Crystals of space group I4mm that contain antimony: calculated Poisson's ratio and lattice parameter a

This table collects the calculated Poisson's ratio and lattice parameter a of 7 crystals of space group I4mm that contain antimony. The unnamed code serves for all calculations, which use PBEsol.

```
crystal       Poisson's ratio  a (Å)
Sr2Ca2BiSbO              0.22   4.76
BaSr2CaSb2O              0.24   4.92
Al4Bi3Sb                 0.26   6.08
BaSrCa2Sb2O              0.23   4.79
Cs4Ca4SbAs2P             0.28   7.32
BaSr3Sb2O                0.24   4.96
BaCa3Sb2O                0.24   4.73
```

With 0.28, Cs4Ca4SbAs2P reaches the highest Poisson's ratio of the set. Sr2Ca2BiSbO marks the other end with 0.22. The lattice parameter a and the Poisson's ratio follow a common trend: where the lattice parameter a is larger, the Poisson's ratio is usually higher too. The trend does not hold for BaSrCa2Sb2O and BaCa3Sb2O. Although the lattice parameter a of BaSrCa2Sb2O is larger (4.79 Å against 4.73 Å), its Poisson's ratio is lower (0.23 against 0.24).